Maximum atomic spin moments of crystals of four elements: calculated values

For 11 crystals of four elements, I calculated the maximum atomic spin moments with PBEsol in SIESTA. The results are in the table below. All structures had first been relaxed with LDA, and the calculations were made on those. The mean atomic mass follows from the formula alone and was not calculated.

| crystal | structure | max. spin moment of an atom (μB) | mean atomic mass (u) |
|---|---|---|---|
| Ti2Sn2Pb3C3 | R3m | 1.86 | 99 |
| CrAgTeSe | R3m | 3.14 | 92 |
| LaMnCoGe | R3m | 2.23 | 81 |
| La2Mn3AuSi4 | P-4m2 | 2.95 | 75 |
| Hf2WMoO8 | Cmmm | 1.85 | 64 |
| CrPdSeO | Cm | 2.35 | 63 |
| HfTiMoO6 | P3m1 | 1.58 | 46 |
| TaNbV2O8 | C2/m | 1.47 | 42 |
| ZnCdNi4O8 | F-43m | 0.72 | 39 |
| Ca2Cu3Cl2O4 | I4/mmm | 0.00 | 37 |
| YV2CoH6 | Amm2 | 0.97 | 26 |

Of the crystals in the table, CrAgTeSe has the largest maximum atomic spin moment, at 3.14 μB, and Ca2Cu3Cl2O4 has the smallest maximum atomic spin moment, at 0.00 μB. There is a general tendency for the maximum atomic spin moment to be larger where the mean atomic mass is higher.

An exception can be seen in Ti2Sn2Pb3C3, whose mean atomic mass (99 u) is higher than that of La2Mn3AuSi4 (75 u), while its maximum atomic spin moment (1.86 μB) is smaller than that of La2Mn3AuSi4 (2.95 μB). Of the crystals in the table, 6 contain oxygen. Their mean maximum atomic spin moment is 1.33 μB, while that of the others is 2.23 μB.